**Densities of states near the Fermi level of crystals that contain antimony**

We consider 9 crystals that contain antimony. Their densities of states near the Fermi level were calculated at the r2SCAN level with GPAW and are listed in the table. The crystal structures had been relaxed with PBE+D3(BJ) before these calculations. The column for the mean atomic mass is derived from the formula rather than from the calculations.

```
crystal    structure  DOS within 0.2 eV of the Fermi level (states/eV per atom)  mean atomic mass (u)
GaSbTe3          R3m                                                       0.27                114.86
VSbP2Br2       P-6m2                                                       0.49                 65.74
BiSbS4         P-6m2                                                       0.57                 76.50
TaBi2SbI2      P-6m2                                                       0.62                162.41
VSbTe4         P-6m2                                                       0.38                113.85
NbSbP2Cl2      P-6m2                                                       0.45                 57.92
NbSbCl8         C2/m                                                       0.27                 49.83
VSbP2I2        P-6m2                                                       0.52                 81.41
TaSbP2I2       P-6m2                                                       0.43                103.08
```

The data give no clear sign that the mean atomic mass depends on the density of states near the Fermi level. Taking only the 3 crystals that contain iodine, the mean density of states near the Fermi level comes to 0.52 states/eV per atom. Over all other entries it is 0.41 states/eV per atom. Calculations of this kind do not show whether all of these crystals can be made, and some of them exist only on paper.